### Crystals that contain tellurium and their Debye temperature, Poisson's ratio and bulk modulus

Below are the Debye temperature, Poisson's ratio and bulk modulus of 18 crystals that contain tellurium. All values were calculated with PBEsol using VASP.

\begin{tabular}{lrrrr}
\hline
crystal & structure & elastic Debye temperature (K) & Poisson's ratio & bulk modulus (GPa) \\
\hline
GeSn2Te2Se2 & C2/m & 161.4 & 0.38 & 49 \\
Zn4TeO3 & P-43m & 290.7 & 0.38 & 102 \\
Mg4TeS3 & P3m1 & 272.5 & 0.36 & 50 \\
Mg2Cd4Te5Se & Pmm2 & 168.5 & 0.35 & 41 \\
Al2Cu2TeS3 & C2 & 339.6 & 0.32 & 80 \\
Li2Cu2TeSe & P4mm & 247.6 & 0.32 & 49 \\
Y4TeSeO4 & Cmmm & 331.7 & 0.31 & 88 \\
HfTeS & F-43m & 185.1 & 0.29 & 40 \\
NaSbTeSe & R3m & 211.1 & 0.26 & 35 \\
Cs2TeBrCl5 & I4mm & 135.0 & 0.26 & 11 \\
Pb4Te2SeS & C2/m & 198.2 & 0.26 & 50 \\
BaSr3Te4 & Pm-3m & 199.2 & 0.25 & 35 \\
Ca2Mg4Te3S3 & C2/m & 304.1 & 0.24 & 43 \\
Te5Se & P1 & 194.2 & 0.24 & 35 \\
TaCu3Te4 & P-43m & 203.6 & 0.23 & 36 \\
Sr4TeO3 & Pm-3m & 332.2 & 0.22 & 57 \\
Ga2TeS2 & I4\_1md & 239.7 & 0.21 & 28 \\
FeTe2 & Pa-3 & 389.0 & 0.19 & 115 \\
\hline
\end{tabular}

At the top end of the bulk modulus column is FeTe2 (115 GPa), and at the bottom end is Cs2TeBrCl5 (11 GPa). As a rough rule here, the higher the bulk modulus, the higher the Debye temperature. The trend does not hold for GeSn2Te2Se2 compared with Ga2TeS2. With 49 GPa against 28 GPa, GeSn2Te2Se2 has the higher bulk modulus, but its Debye temperature of 161.4 K is lower than that of Ga2TeS2, which is 239.7 K. Splitting the table, we find a mean bulk modulus of 82 GPa for the 3 crystals that contain oxygen and 46 GPa for the others.